Selenium vacancies and their maximum gap near the Fermi level, maximum shift of a host atom and outward shift of the neighbours

The table below lists maximum gap near the Fermi level, maximum shift of a host atom and outward shift of the neighbours for 8 selenium vacancies, all calculated at the PBE+D3(BJ) level with GPAW 26.7.0.

\begin{tabular}{lrrrrr}
\hline
crystal & crystal structure & defect & max. gap near the Fermi level (eV) & max. shift of a host atom (Å) & mean outward shift of neighbours (Å) \\
\hline
HfSe2 & CdI2 type & Se vacancy, +0.8\% biaxial strain in the (0001) plane, cell of 26 atoms & 0.7 & 0.32 & 0.3 \\
Ga4SeS3 & P3m1 & Se vacancy, −2.4\% biaxial strain in the (0001) plane, cell of 31 atoms & 0.7 & 0.27 & -0.3 \\
WMoSe4 & P-6m2 & Se vacancy (next to 3 Mo), −1.2\% biaxial strain in the (0001) plane, cell of 23 atoms & 0.3 & 0.06 & 0.0 \\
W2SeS3 & P3m1 & Se vacancy, cell of 23 atoms & 0.4 & 0.08 & -0.1 \\
Ga3In5Se5S3 & Cm & Se vacancy (site 4 of 5), cell of 31 atoms & 0.7 & 0.82 & 0.2 \\
GaSe & R3m & Se vacancy (site 2 of 2), cell of 51 atoms & 0.7 & 0.38 & -0.3 \\
W2Se3S & P-3m1 & Se vacancy (site 3 of 3), cell of 35 atoms & 0.4 & 0.06 & -0.1 \\
WMoTeSe3 & P3m1 & Se vacancy (site 3 of 3), cell of 23 atoms & 0.4 & 0.09 & -0.1 \\
\hline
\end{tabular}

Where the maximum gap near the Fermi level is larger, the maximum shift of a host atom is usually larger too. The 4 crystals that contain tungsten have a mean maximum shift of a host atom of 0.07 Å, and the others one of 0.45 Å.